### Crystals of space group P4/mmm: density and volume per atom

The following table covers 8 crystals of space group P4/mmm. The density and volume per atom given there were calculated in the unnamed plane-wave code with r2SCAN+rVV10. The mean atomic mass in the table is not a result of the calculations. It follows directly from the formula.

| crystal | mean atomic mass (u) | density (g/cm³) | volume per atom (Å³) |
|---|---|---|---|
| ZnBF5 | 24.45 | 4.56 | 8.9 |
| Al2Cu | 39.17 | 4.12 | 15.8 |
| YBeCl5 | 39.31 | 3.03 | 21.6 |
| AuBF4 | 47.30 | 7.92 | 9.9 |
| ZrHgCl6 | 63.06 | 4.79 | 21.9 |
| AuSbCl4 | 76.76 | 4.34 | 29.4 |
| LaTlS2 | 101.85 | 6.33 | 26.7 |
| ZrPbI6 | 132.48 | 6.51 | 33.8 |

The volume per atom and the mean atomic mass tend to rise together: crystals with a larger volume per atom mostly show a higher mean atomic mass. For Al2Cu and AuBF4 the tendency is reversed. The volume per atom is 15.8 Å³ for Al2Cu and 9.9 Å³ for AuBF4, while the mean atomic mass is 39.17 u and 47.30 u, so that the mean atomic mass of Al2Cu is lower despite its larger volume per atom. Of the crystals in the table, ZrPbI6 has the largest volume per atom, at 33.8 Å³, and ZnBF5 has the smallest volume per atom, at 8.9 Å³.